Values of maximum zone-centre phonon frequency without LO shift, volume per atom and Young's modulus in a set of crystals of space group P4/mmm

All entries in the table come from PET-OMat-S calculations in UPET 0.3.1 and give the maximum zone-centre phonon frequency without LO shift, volume per atom and Young's modulus of 17 crystals of space group P4/mmm.

```
crystal     max. phonon at Γ, no LO shift (cm⁻¹)  volume per atom (Å³)  Young's modulus (GPa)
La6AlSb                                   165.80                31.185                  55.31
InCu2Au                                   178.20                15.798                  81.06
Fe5Pd4Pt                                  242.89                13.830                 198.30
Mn2PdRh                                   254.57                14.670                 168.27
CoNi6Pt                                   269.76                11.464                 236.61
Cs2MgPbBr6                                272.04                38.281                  23.17
CoNi6Pd                                   275.30                11.398                 227.12
TiFe3                                     301.64                12.152                 189.51
TiAlPt2                                   326.00                15.058                 166.49
AlCu2Mo3                                  346.08                14.285                 127.19
Pt4SiGe                                   372.33                16.435                 153.00
ZrHfSiC                                   445.69                16.131                 176.59
Ca6AsPN2                                  489.36                21.375                 124.20
TaRuC2                                    566.18                10.671                 269.64
TiAlCN                                    595.44                 9.601                 362.08
Sr2TiCrO6                                 612.05                11.969                 231.77
Mn6GeSnC2                                 663.68                11.434                 165.04
```

Crystals with a higher Young's modulus tend to have a smaller volume per atom. Fe5Pd4Pt runs against this trend: its Young's modulus is higher than that of Mn6GeSnC2 (198.30 GPa against 165.04 GPa), yet its volume per atom is larger (13.830 Å³ against 11.434 Å³). The mean Young's modulus is 243.34 GPa among the 4 crystals that contain carbon and 152.46 GPa among the rest.